# Band gap, formation energy and mean nearest-neighbour distance of crystals of space group R3m that contain antimony

This table contains 12 crystals of space group R3m that contain antimony. Their band gap, formation energy and mean nearest-neighbour distance were computed with HSE06 in the unnamed code. Unlike the other columns, the mean atomic mass is derived directly from the formula rather than calculated.

\begin{tabular}{lrrrr}
\hline
crystal & band gap (eV) & formation energy (eV/atom) & mean nearest-neighbour distance (Å) & mean atomic mass (u) \\
\hline
ScSbO3 & 4.7 & -2.45 & 2.001 & 42.94 \\
Al5Sb3P2 & 1.0 & -0.38 & 2.490 & 56.21 \\
GaCdSbSe & 0.9 & -0.50 & 2.570 & 95.72 \\
Al2In3Sb5 & 0.9 & -0.24 & 2.741 & 100.72 \\
Al2Ga3SbP4 & 0.7 & -0.49 & 2.389 & 50.88 \\
AgSbSeS & 0.5 & -0.18 & 2.788 & 85.17 \\
Ga4SbAs4N & 0.4 & -0.18 & 2.348 & 71.43 \\
Bi7Sb & 0.0 & 0.00 & 3.017 & 198.08 \\
BiSb7 & 0.0 & 0.00 & 2.913 & 132.66 \\
In2Au2SnSb & 0.0 & -0.12 & 2.865 & 144.01 \\
In2CuAu2Sb & 0.0 & -0.10 & 2.722 & 134.81 \\
In5Sb3P2 & 0.0 & -0.21 & 2.667 & 100.13 \\
\hline
\end{tabular}

A general tendency is observed for the band gap to fall as the formation energy rises. An exception is formed by Al5Sb3P2 and GaCdSbSe: Al5Sb3P2 has the higher formation energy (-0.38 eV/atom against -0.50 eV/atom), yet its band gap is larger (1.0 eV against 0.9 eV). Whether each of these crystals can actually be made is not established by such calculations. Some of them are known only on paper.